For 9 crystals of four elements I calculated the formation energy and volume per atom with PBE, using VASP 6.6.1, and collected the results in the table below.

```
crystal	formation energy (eV/atom)	volume per atom (Å³)
AlCoAgSb (Pmn2_1)	0.02	17.2
ZnNiCuPt (Pmm2)	-0.19	13.1
Dy6Fe6As12P5 (I-43m)	-0.47	19.1
KSr4Co10As10 (I4/m)	-0.56	18.6
Tm2CrPtGe2 (Pmmn)	-0.74	19.2
TaNbAsP (Imm2)	-0.79	16.8
Hf3Ti2CN4 (R3m)	-1.59	11.1
BaPr2FeS5 (I4/mcm)	-1.98	23.6
TiTa2WO8 (Pm)	-2.51	11.6
```

Of all the entries, Hf3Ti2CN4 has the smallest volume per atom (11.1 Å³), while BaPr2FeS5 has the largest (23.6 Å³). Sorting by volume per atom doesn't put the formation energy values in any recognisable order for this table.